We calculated the minimum direct gaps of 18 crystals that contain germanium with mBJ as implemented in VASP, and the table that follows reports the values obtained. As a preliminary step, the crystal structures had been relaxed with rev-vdW-DF2, and these structures were then used unchanged. The column giving the mean atomic mass is determined by the formula of each crystal rather than by the calculations.

```
crystal,mean atomic mass (u),minimum direct gap (eV)
GeSnSe2 (P4mm),87.3,0.598
GeSnSe2 (Pma2),87.3,0.679
Ge2TeS (R3m),76.2,0.794
GeSnS2 (P4mm),63.9,0.806
GeSnS2 (Pma2),63.9,1.010
GeSn3O4 (C2/m),61.6,1.182
Ge2Sn2Se3S (Pm),81.5,1.213
GeSnS4 (P-3m1),53.3,1.830
GePbO2 (Cm),78.0,1.902
GeSnO2 (P4mm),55.8,2.333
GeSnO2 (P4/nmm),55.8,2.525
GeSnO2 (Cm),55.8,2.541
GeSnO2 (P2_1/m),55.8,2.566
GeSnO2 (Cmc2_1),55.8,2.671
GeSnO2 (Pma2),55.8,2.779
ZnGeO2 (Cmc2_1),42.5,3.231
Mg3GeO4 (Cm),26.2,3.650
Ge3SO6 (P2_1/m),34.6,4.207
```

On the whole, the mean atomic mass is lower where the minimum direct gap is larger, even if not every pair of crystals follows this pattern. One pair that departs from this trend is GeSnO2 (Cm) and GeSnS4. Although the minimum direct gap of GeSnO2 (Cm) is larger (2.541 eV compared with 1.830 eV), its mean atomic mass of 55.8 u is higher than the 53.3 u found for GeSnS4. A second departure from this tendency appears for Ge2Sn2Se3S and GeSnS2 (P4mm): although Ge2Sn2Se3S has the larger minimum direct gap (1.213 eV against 0.806 eV), its mean atomic mass of 81.5 u is higher than the 63.9 u found for GeSnS2 (P4mm). The minimum direct gap of Ge3SO6, 4.207 eV, is the largest in the set, whereas that of GeSnSe2 (P4mm), 0.598 eV, is the smallest.